We calculated band gaps for 8 crystals that contain tin. The method was PBEsol. The program was CP2K. The results are listed below. The input structures had been relaxed with PBE. The column of mean atomic mass comes from the chemical formula alone.

| crystal | mean atomic mass (u) | band gap (eV) |
|---|---|---|
| GeSnPbC (Pmm2) | 102.6 | 0.00 |
| Zr10Al3Sn3 (P-62m) | 84.3 | 0.00 |
| Si3Ge3Sn4 (Imm2) | 77.7 | 0.00 |
| V6SiSn (Pm-3) | 56.6 | 0.00 |
| Hf4SiGeSn2O16 (Pmmm) | 54.5 | 1.70 |
| MgSnO2 (Imma) | 43.8 | 1.71 |
| Si10GeSn (Cm) | 39.3 | 0.29 |
| Ca2TiSnO6 (Pmm2) | 34.3 | 2.54 |

For the 3 crystals that contain oxygen, the band gap averages 1.98 eV. For all others it averages 0.06 eV. The band gaps mostly run against the mean atomic masses. A crystal with a higher mean atomic mass usually has a smaller band gap. Hf4SiGeSn2O16 and Si10GeSn run against this tendency. The mean atomic mass of Hf4SiGeSn2O16 is higher, at 54.5 u against 39.3 u. Yet its band gap is larger, at 1.70 eV against 0.29 eV.